# Calculated change in volume per atom and distance to the site's neighbours of iron-doped crystals that contain sulfur

Here are 10 iron-doped crystals that contain sulfur with their change in volume per atom and distance to the site's neighbours. Every value comes from a PBEsol calculation run in the unnamed code.

| crystal | crystal structure | defect | change in volume (%) | mean distance to neighbours (Å) |
|---|---|---|---|---|
| CoS | NiAs type | Fe-doped, cell of 36 atoms | −0.1 | 2.33 |
| CdS | wurtzite | Fe-doped, cell of 36 atoms | −1.5 | 2.31 |
| CuInS2 | I-42d | Fe-doped, cell of 32 atoms | −2.2 | 2.28 |
| CuAsS | Pnma | Fe-doped, cell of 24 atoms | −0.5 | 2.23 |
| In2S3 | R-3c | Fe-doped, cell of 40 atoms | −1.4 | 2.47 |
| BaHfSO2 | P4mm | Fe-doped, cell of 40 atoms | −1.4 | 1.92 |
| CoCu2SnS4 | I-42m | Fe-doped, cell of 32 atoms | 0.5 | 2.23 |
| SnS2 | I4_1/amd | Fe-doped, cell of 24 atoms | −3.0 | 2.30 |
| Zn2SeS | P3m1 | Fe-doped, cell of 32 atoms | −0.2 | 2.34 |
| Mg2AlAgS4 | I-42m | Fe-doped, cell of 64 atoms | −0.6 | 2.30 |

Whatever the distance to the site's neighbours, the change in volume per atom seems to go its own way in this table.